Listed below are band gap and ionisation energy of 8 films that contain silicon. All values were calculated with LDA using VASP. Structures come from an earlier relaxation with PBEsol.

<table>
<tr><th>crystal</th><th>crystal structure</th><th>film</th><th>band gap (eV)</th><th>ionisation energy (eV)</th></tr>
<tr><td>SnSiO4(010)</td><td>Cmmm</td><td>12.9 Å</td><td>1.498</td><td>7.60</td></tr>
<tr><td>Si2Ge(100)</td><td>C2/m</td><td>17.5 Å, H-capped</td><td>0.670</td><td>4.63</td></tr>
<tr><td>Si3N4(0001)</td><td>P6_3/m</td><td>7.3 Å</td><td>1.865</td><td>6.06</td></tr>
<tr><td>Si5Ge(100)</td><td>Imm2</td><td>3.9 Å, H-capped</td><td>1.974</td><td>5.19</td></tr>
<tr><td>ZrSiC2(11-20)</td><td>R3m</td><td>8.2 Å</td><td>0.734</td><td>3.99</td></tr>
<tr><td>TiSiC2(11-20)</td><td>P3m1</td><td>9.7 Å</td><td>0.898</td><td>4.55</td></tr>
<tr><td>Si3GeO8(010)</td><td>Immm</td><td>9.0 Å</td><td>2.995</td><td>8.07</td></tr>
<tr><td>BaTlSiH(11-20)</td><td>P3m1</td><td>11.3 Å</td><td>0.295</td><td>3.92</td></tr>
</table>

Where the ionisation energy is higher, the band gap is mostly larger too. SnSiO4(010) and Si5Ge(100) go against this tendency. The ionisation energy of SnSiO4(010) is 7.60 eV and that of Si5Ge(100) is 5.19 eV, but the band gap of SnSiO4(010), 1.498 eV, is smaller than that of Si5Ge(100), 1.974 eV.

Of all entries, Si3GeO8(010) has the largest band gap (2.995 eV) and BaTlSiH(11-20) the smallest (0.295 eV). The band gap averages 1.880 eV among the 3 crystals that contain germanium and 1.058 eV among the rest.